A table of volume per atom and density for crystals that contain silver

This table gives calculated values of volume per atom and density for 9 crystals that contain silver. The calculations were done with PBEsol in VASP. Bear in mind that the mean atomic mass needs no calculation of this kind, since it comes straight from the formula.

| crystal | mean atomic mass (u) | volume per atom (Å³) | density (g/cm³) |
|---|---|---|---|
| Mg2Ag4GeSnSe8 (C2) | 81 | 26.0 | 5.21 |
| La3Zn2Ag (P-3m1) | 109 | 25.7 | 7.07 |
| InAgS2 (Pna2_1) | 72 | 23.8 | 4.99 |
| K3NaAg8S6 (Cm) | 66 | 21.6 | 5.11 |
| InAg2Sn (P2_1/m) | 112 | 20.9 | 8.92 |
| NbAl4Ag2Mo (Pmm2) | 64 | 15.9 | 6.69 |
| Ag3Ir (Cu3Au type) | 129 | 15.8 | 13.52 |
| Ni3CuAg2Sn2 (Pmm2) | 87 | 14.5 | 9.94 |
| NbAg2BiO6 (R3) | 61 | 13.6 | 7.49 |

Of the crystals in the table, Mg2Ag4GeSnSe8 has the largest volume per atom, at 26.0 Å³, and NbAg2BiO6 has the smallest, at 13.6 Å³. The volume per atom and the density tend to move in opposite directions in this table, although not without exception. Not every pair follows this. The density of Mg2Ag4GeSnSe8 (5.21 g/cm³) is higher than that of InAgS2 (4.99 g/cm³), even though Mg2Ag4GeSnSe8 has a larger volume per atom, 26.0 Å³ against 23.8 Å³. Why is Mg2Ag4GeSnSe8 denser than InAgS2 when its volume per atom is larger? Its mean atomic mass is 81 u, against 72 u for InAgS2. Density is the mean atomic mass divided by the volume per atom, so the heavier atoms more than make up for the extra volume. Although NbAl4Ag2Mo and Ag3Ir are almost level in volume per atom (15.9 Å³ against 15.8 Å³), the density of NbAl4Ag2Mo is 6.69 g/cm³ and that of Ag3Ir is 13.52 g/cm³.